**Maximum zone-centre phonon frequency without LO shift, Young's modulus, formation energy and mean nearest-neighbour distance in a set of crystals of space group P2/m**

This brief collects calculated values of maximum zone-centre phonon frequency without LO shift, Young's modulus, formation energy and mean nearest-neighbour distance for 17 crystals of space group P2/m. All calculations were done with PET-MAD-S 1.6 in UPET.

| crystal | max. phonon at Γ, no LO shift (cm⁻¹) | Young's modulus (GPa) | formation energy (eV/atom) | mean nearest-neighbour distance (Å) |
|---|---|---|---|---|
| Sc2InBN4 | 1563.95 | 149.2 | -1.04 | 1.7602 |
| AlAgB4C4 | 1206.49 | 196.3 | -0.01 | 1.6848 |
| Ta6CN5 | 803.69 | 244.1 | -0.99 | 2.1599 |
| V6CN5 | 722.26 | 322.8 | -1.10 | 2.0206 |
| Nb6CN5 | 721.62 | 256.1 | -1.09 | 2.1767 |
| Sc5AlN6 | 705.26 | 388.2 | -2.05 | 2.1814 |
| Ti8CN3 | 657.61 | 300.0 | -1.32 | 2.0798 |
| Sc5InN6 | 654.66 | 348.3 | -1.84 | 2.2389 |
| Ti6CN5 | 631.70 | 394.6 | -1.86 | 2.1117 |
| Zr3Hf3CN5 | 593.48 | 346.4 | -1.85 | 2.2654 |
| TiMo3N4 | 540.39 | 416.2 | -0.84 | 2.1587 |
| TaW2MoSi8 | 416.75 | 374.7 | -0.36 | 2.6030 |
| Hf4Si3Ge | 360.11 | 116.3 | -0.46 | 2.7019 |
| ScVMo2 | 305.97 | 164.2 | 0.10 | 2.6891 |
| ScNbMo2 | 290.08 | 167.4 | 0.08 | 2.7835 |
| WMo3 | 220.52 | 264.1 | 0.00 | 2.7347 |
| AgW3 | 205.07 | 266.2 | 0.50 | 2.6832 |

As a rule, the mean nearest-neighbour distance is smaller where the maximum zone-centre phonon frequency without LO shift is higher, though the trend is not strict. Compare Ta6CN5 with Ti8CN3: the maximum zone-centre phonon frequency without LO shift is 803.69 cm⁻¹ for Ta6CN5 and 657.61 cm⁻¹ for Ti8CN3, so Ta6CN5 has the higher maximum zone-centre phonon frequency without LO shift. Its mean nearest-neighbour distance, however, is larger, 2.1599 Å against 2.0798 Å.